This table covers 12 crystals of two elements. For each, it gives the Fermi velocity, elastic constant C12 and elastic constant C11, calculated with rVV10 in the unnamed plane-wave code.

```json
[
  {"crystal": "ZrN", "structure": "rock salt", "mean Fermi velocity (×10⁵ m/s)": 9.806, "C12 (GPa)": 193.6, "C11 (GPa)": 430.3},
  {"crystal": "ThN", "structure": "rock salt", "mean Fermi velocity (×10⁵ m/s)": 6.893, "C12 (GPa)": 100.3, "C11 (GPa)": 319.8},
  {"crystal": "CuO", "structure": "P4/nmm", "mean Fermi velocity (×10⁵ m/s)": 4.720, "C12 (GPa)": 163.6, "C11 (GPa)": 303.1},
  {"crystal": "ThC", "structure": "rock salt", "mean Fermi velocity (×10⁵ m/s)": 3.925, "C12 (GPa)": 89.9, "C11 (GPa)": 219.4},
  {"crystal": "TaSe2", "structure": "CdI2 type", "mean Fermi velocity (×10⁵ m/s)": 4.893, "C12 (GPa)": 24.2, "C11 (GPa)": 127.5},
  {"crystal": "MnAu", "structure": "CsCl type", "mean Fermi velocity (×10⁵ m/s)": 5.825, "C12 (GPa)": 103.7, "C11 (GPa)": 127.2},
  {"crystal": "ZnAu", "structure": "CsCl type", "mean Fermi velocity (×10⁵ m/s)": 14.810, "C12 (GPa)": 108.2, "C11 (GPa)": 115.6},
  {"crystal": "TiCu", "structure": "NiAs type", "mean Fermi velocity (×10⁵ m/s)": 1.586, "C12 (GPa)": 119.6, "C11 (GPa)": 105.0},
  {"crystal": "MgAu", "structure": "CsCl type", "mean Fermi velocity (×10⁵ m/s)": 12.965, "C12 (GPa)": 70.7, "C11 (GPa)": 101.5},
  {"crystal": "CdAu", "structure": "CsCl type", "mean Fermi velocity (×10⁵ m/s)": 14.935, "C12 (GPa)": 90.3, "C11 (GPa)": 90.5},
  {"crystal": "ZrTe2", "structure": "CdI2 type", "mean Fermi velocity (×10⁵ m/s)": 3.977, "C12 (GPa)": 16.2, "C11 (GPa)": 69.6},
  {"crystal": "YI", "structure": "P-3m1", "mean Fermi velocity (×10⁵ m/s)": 2.013, "C12 (GPa)": 26.9, "C11 (GPa)": 51.5}
]
```

CdAu has the highest Fermi velocity, 14.935 ×10⁵ m/s. TiCu has the lowest Fermi velocity, 1.586 ×10⁵ m/s. Here, knowing the Fermi velocity says little about the elastic constant C12.